### Comparing density of states near the Fermi level, net spin moment per atom and degree of spin polarisation near the Fermi level in crystals that contain boron

The table below collects the density of states near the Fermi level, net spin moment per atom and degree of spin polarisation near the Fermi level for 8 crystals that contain boron, computed with r2SCAN in the unnamed plane-wave code.

```
crystal             DOS within 0.2 eV of the Fermi level (states/eV per atom)  net moment per atom (μB)  degree of spin polarisation (%)
Al2CoB6 (R-3m)                                                          0.203                     0.249                            35.03
LaVBN (P4/nmm)                                                          0.437                     0.259                            27.70
FeCoB2 (Pmn2_1)                                                         0.445                     0.331                            50.76
MnAl2B6 (R-3m)                                                          0.199                     0.382                            11.48
VMnB2 (Amm2)                                                            0.352                     0.525                            25.49
Mn2Pt3Ir3B2 (P4mm)                                                      0.380                     1.024                            10.29
MnB (I4_1/amd)                                                          0.292                     1.092                             3.33
Fe6Ge2B (P-62m)                                                         0.440                     1.526                            69.22
```

Nothing in the table has a net spin moment per atom above that of Fe6Ge2B, 1.526 μB, or below that of Al2CoB6, 0.249 μB. Knowing the degree of spin polarisation near the Fermi level of one of these crystals wouldn't let us guess its net spin moment per atom with any confidence.